Computed mean nearest-neighbour distance and Fermi velocity of crystals that contain lanthanum

The values of mean nearest-neighbour distance and Fermi velocity below were calculated, not measured. They cover 6 crystals that contain lanthanum and were obtained with PW91 in Quantum ESPRESSO 7.5.

```
crystal,structure,mean nearest-neighbour distance (Å),mean Fermi velocity (×10⁵ m/s)
La3Sn,Cu3Au type,3.5690,3.09
LaIn3,Cu3Au type,3.3912,5.93
LaPd2,P6/mmm,2.8370,4.29
LaGa2,P6/mmm,2.7804,4.67
LaCu2,P6/mmm,2.7186,5.34
LaRu2,P6/mmm,2.7127,3.18
```

No clear pattern links the Fermi velocity to the mean nearest-neighbour distance in this set. For the mean nearest-neighbour distance, LaRu2 marks the low end of the table and La3Sn the high end.